The ionisation energy and electron affinity of sheets that contain indium

Calculations with PBE0@PBE in GPAW give the ionisation energy and electron affinity for each of the 7 sheets that contain indium in the table. The crystal structures were relaxed beforehand with PBE.

| crystal | ionisation energy (eV) | electron affinity (eV) |
|---|---|---|
| In2SeS | 6.36 | 3.2 |
| InBiTe2Se | 5.97 | 4.5 |
| Ga2In4Se3S3 | 6.89 | 4.0 |
| InS | 7.22 | 4.1 |
| GaInS2 | 7.19 | 3.8 |
| GaInTe2 | 6.05 | 3.4 |
| GaInSe2 | 6.66 | 3.7 |

Of the crystals in the table, InS has the highest ionisation energy (7.22 eV) and InBiTe2Se has the lowest ionisation energy (5.97 eV). In this table, the ionisation energy and the electron affinity show no clear relation to each other. If we take only the 4 crystals that contain sulfur, the mean ionisation energy is 6.92 eV. The crystals outside this group give a mean of 6.23 eV.